## Crystals of three elements: maximum atomic spin moments

This table contains calculated maximum atomic spin moments for 9 crystals of three elements. Method: LAK. Program: VASP 6.6.1. All structures had been relaxed with PBE before these calculations. The mean atomic mass is not a calculated result. It follows from the chemical formula.

| crystal | structure | mean atomic mass (u) | max. spin moment of an atom (μB) |
|---|---|---|---|
| CeB2C2 | P4/mbm | 37 | 0.9 |
| TiBrCl | Imma | 54 | 1.7 |
| CdCoO3 | Pnma | 44 | 2.4 |
| MgCoF4 | Cmmm | 27 | 2.8 |
| FeNi2Cu | P2/m | 59 | 3.1 |
| Mn3SnN | R-3m | 60 | 3.4 |
| Mn2TeSe | P-4m2 | 79 | 4.5 |
| EuSnN2 | P3m1 | 75 | 6.2 |
| GdY2Fe9 | R3m | 70 | 6.3 |

A higher mean atomic mass mostly goes with a larger maximum atomic spin moment in this set. Against the trend, TiBrCl, although its mean atomic mass (54 u) is higher than that of MgCoF4 (27 u), has a maximum atomic spin moment of 1.7 μB, which is smaller than the 2.8 μB of MgCoF4. The maximum atomic spin moment is largest for GdY2Fe9 (6.3 μB) and smallest for CeB2C2 (0.9 μB).